Calculated gap between filled and empty levels and maximum atomic spin moment of hydrogen interstitials

Below are 11 hydrogen interstitials with their gap between filled and empty levels and maximum atomic spin moment, each calculated with HSE06@PBE using GPAW 26.7.0. Before these calculations, a relaxation with PBE fixed the crystal structures.

| crystal | crystal structure | defect | gap between filled and empty levels (eV) | max. spin moment of an atom (μB) |
|---|---|---|---|---|
| CaS | I4/mmm | H interstitial, −1.5% biaxial strain in the (001) plane, cell of 33 atoms | 1.4 | 0.14 |
| MgO | rock salt | H interstitial, cell of 33 atoms | 2.5 | 0.19 |
| ZrO2 | fluorite | H interstitial, cell of 25 atoms | 2.9 | 0.21 |
| AlN | wurtzite | H interstitial, cell of 37 atoms | 2.1 | 0.19 |
| Y2O3 | R-3c | H interstitial, cell of 31 atoms | 2.6 | 0.17 |
| GeC7 | P-43m | H interstitial, cell of 65 atoms | 1.6 | 0.23 |
| Ge3Sn3N8 | P-6 | H interstitial, cell of 29 atoms | 1.6 | 0.24 |
| CaWO4 | I4_1/a | H interstitial, cell of 25 atoms | 1.9 | 0.67 |
| SiO2 | P4_12_12 | H interstitial, cell of 25 atoms | 5.4 | 0.26 |
| CdMoSnO6 | P312 | H interstitial, cell of 28 atoms | 0.6 | 0.30 |
| Al5GaN6 | R3 | H interstitial, cell of 49 atoms | 1.1 | 0.20 |

At 5.4 eV, the gap between filled and empty levels of the H interstitial in SiO2 is the largest in the table. The smallest gap between filled and empty levels belongs to the H interstitial in CdMoSnO6, with 0.6 eV. The maximum atomic spin moment and the gap between filled and empty levels show no clear relation in this table.